Using SIESTA 5.4.2 with LDA, I obtained the energy above the bulk, layer spacing and density of states near the Fermi level of 7 sheets that contain hafnium, listed in the table below.

```
crystal         form  energy above the bulk (J/m²)  layer spacing (Å)  DOS within 0.2 eV of the Fermi level (states/eV per atom)
HfTaSe4     3 layers                         0.348              6.019                                                      0.383
HfPtTe2Se2  2 layers                         0.383              6.165                                                      0.278
HfTiTe2Se2  2 layers                         0.357              6.301                                                      0.274
HfTe2       3 layers                         0.368              6.544                                                      0.273
HfTeSe      2 layers                         0.342              6.056                                                      0.223
HfSnSe2S2   2 layers                         0.256              5.879                                                      0.201
Hf3SnSe8    2 layers                         0.303              5.993                                                      0.176
```

Crystals with a higher energy above the bulk tend to have a larger layer spacing as well, although the trend is not without exceptions. For HfTaSe4 and HfTeSe, the trend is reversed: HfTaSe4 has the higher energy above the bulk of the two (0.348 J/m² and 0.342 J/m²), but the layer spacing of HfTaSe4 (6.019 Å) is smaller than that of HfTeSe (6.056 Å).